For 11 crystals that contain germanium, refractive index at 589 nm and mean nearest-neighbour distance were computed with r2SCAN, using VASP, and are collected below.

```
crystal             structure  refractive index at 589 nm  mean nearest-neighbour distance (Å)
Mo3SiGe5                   C2                        5.04                                2.614
CdGeP2                  I-42d                        4.41                                2.393
NiIrGe2                Pmc2_1                        3.44                                2.391
Fe4Co2SiGe              P-4m2                        3.26                                2.428
Cu2HgGeTe4              I-42m                        3.08                                2.613
Cu2HgGeTe3S                Cm                        3.07                                2.450
Cu2GeS3                    Cc                        3.03                                2.246
Cu2GeS3                    Cm                        2.87                                2.240
SiGe6O8                 F-43m                        2.21                                1.823
SrGeO3       cubic perovskite                        2.13                                2.063
GeO2                     Pbca                        1.99                                1.874
```

Crystals with a higher refractive index at 589 nm tend to have a larger mean nearest-neighbour distance as well, though not in every case. An exception is CdGeP2 against Cu2HgGeTe4. Its refractive index at 589 nm is higher (4.41 against 3.08), yet its mean nearest-neighbour distance is smaller (2.393 Å against 2.613 Å). A further pair goes against the trend as well. Compared with Cu2HgGeTe3S, NiIrGe2 has the higher refractive index at 589 nm, 3.44 against 3.07, but its mean nearest-neighbour distance, at 2.391 Å, is smaller than the 2.450 Å of Cu2HgGeTe3S. The 3 crystals that contain oxygen have a mean refractive index at 589 nm of 2.11, against 3.52 for the rest. Of all entries, Mo3SiGe5 comes out with the highest refractive index at 589 nm (5.04) and GeO2 with the lowest refractive index at 589 nm (1.99).

Whether every crystal listed here can actually be made is not settled by calculations like these, and some are known only on paper.